This table holds calculated c-axis Drude plasma energy and density for 7 crystals of three elements. The method is r2SCAN, the unnamed program.

| crystal | structure | c-axis Drude plasma energy (eV) | density (g/cm³) |
|---|---|---|---|
| ZrCo2Si2 | I4/mmm | 5.6 | 6.6 |
| AlGaNi2 | P4/mmm | 6.9 | 7.5 |
| Nb3AlCu2 | P4/mmm | 2.2 | 7.8 |
| SrIrGe3 | I4mm | 4.7 | 8.2 |
| In2Cu3Ag | P3m1 | 8.0 | 8.8 |
| Cu2AgPt | I-4m2 | 6.7 | 12.8 |
| Pt2SiGe | P4mm | 4.7 | 13.3 |

In this table, density and c-axis Drude plasma energy show no clear relation. Pt2SiGe has the highest density, 13.3 g/cm³, and ZrCo2Si2 the lowest, 6.6 g/cm³.